### Table: surface energy relative to the bulk and H2, electron affinity and band gap of films that contain silicon

The table below gives the surface energy relative to the bulk and H2, electron affinity and band gap of 12 films that contain silicon, all calculated with PBE in GPAW.

```
crystal         crystal structure              film  surface energy against bulk and H2 (J/m²)  electron affinity (eV)  band gap (eV)
SiGe(001)                    Pmma  11.2 Å, H-capped                                       0.68                   3.661           1.16
SiGe5(100)                  I-4m2   8.1 Å, H-capped                                       0.31                   3.495           1.03
SiGe2Sn(110)                I-42d   4.2 Å, H-capped                                       0.31                   3.193           1.80
SiGe3(11-20)                  R3m   6.0 Å, H-capped                                       0.29                   3.357           1.34
Si3Ge2Sn(100)                Imm2   4.1 Å, H-capped                                       0.23                   3.323           1.53
Si2Sn(100)                  I-4m2   8.3 Å, H-capped                                       0.19                   3.710           0.82
Si3Ge(010)                 P2_1/m   7.8 Å, H-capped                                       0.19                   3.190           1.67
Si2Ge(11-20)                 P3m1   3.9 Å, H-capped                                       0.18                   2.940           2.13
Si2GeSn(11-20)                R3m   8.2 Å, H-capped                                       0.12                   3.479           1.13
SiSn(11-20)                  P3m1   6.4 Å, H-capped                                       0.12                   3.515           1.26
Si3Sn(11-20)                 P3m1   8.1 Å, H-capped                                       0.10                   3.258           1.52
SiC(10-10)               wurtzite  10.7 Å, H-capped                                      -0.06                   2.187           2.76
```

In most cases a larger electron affinity goes with a smaller band gap, although there are exceptions. SiGe(001) has a larger electron affinity than SiGe5(100) (3.661 eV against 3.495 eV), but its band gap, 1.16 eV, is larger than that of SiGe5(100), 1.03 eV.